For 9 point defects in crystals that contain indium I calculated the maximum atomic spin moment and maximum gap near the Fermi level with LDA, using CP2K, and collected the results below. Before these calculations, the structures had been relaxed with PBE.

```
crystal      crystal structure                                                            defect  max. spin moment of an atom (μB)  max. gap near the Fermi level (eV)
Y2GaInN4                 P-42m                                      In vacancy, cell of 31 atoms                             0.597                                0.38
AlGaInN3                    Cm                                        Pb-doped, cell of 36 atoms                             0.236                                0.72
AlGaInP3                    Cm  Al-on-P antisite (next to 2 Al, 1 Ga and 1 In), cell of 36 atoms                             0.000                                0.65
Al3Ga2InN6                  Cm                        Ga vacancy (site 1 of 2), cell of 35 atoms                             0.673                                1.41
AlInHgSe2S2                 C2                                      Hg vacancy, cell of 34 atoms                             0.488                                1.02
InAlN2                    P3m1                                                           6.25% C                             0.484                                0.52
AlGaIn4N6                   Cm                                  N interstitial, cell of 37 atoms                             0.540                                0.44
In2O3                     Ia-3                        In vacancy (site 2 of 2), cell of 39 atoms                             0.346                                0.83
ScIn3O6                     R3                        In vacancy (site 1 of 3), cell of 29 atoms                             0.589                                1.62
```

There is no clear trend linking maximum gap near the Fermi level to maximum atomic spin moment among these crystals. A similar maximum atomic spin moment doesn't mean a similar maximum gap near the Fermi level. The In vacancy in Y2GaInN4 has 0.597 μB and the In vacancy in ScIn3O6 has 0.589 μB, but their maximum gap near the Fermi level comes out at 0.38 eV and 1.62 eV. The maximum gap near the Fermi level runs from 0.38 eV for the In vacancy in Y2GaInN4 up to 1.62 eV for the In vacancy in ScIn3O6.